The table lists the ionisation energy and electron affinity of 7 films that contain oxygen, as calculated with vdW-DF in SIESTA 5.4.2. Prior to these calculations, the structures were relaxed with r2SCAN.

| crystal | crystal structure | film | ionisation energy (eV) | electron affinity (eV) |
|---|---|---|---|---|
| GeSnO4(010) | Cmmm | 10.0 Å | 7.202 | 6.2 |
| GeO2(001) | P4_12_12 | 7.2 Å | 8.005 | 5.7 |
| NbVO4(100) | P-42_1m | 4.7 Å | 5.214 | 5.2 |
| ScInO3(11-20) | R3c | 8.1 Å | 6.564 | 4.5 |
| Cu2O(311) | Pn-3m | 6.4 Å | 4.777 | 4.1 |
| Ta2O5(010) | Cmmm | 6.5 Å | 5.563 | 3.6 |
| YAsO4(001) | I4_1/a | 11.1 Å | 7.239 | 3.3 |

The ionisation energy cannot be told from the electron affinity here, since no clear relation between the two is found.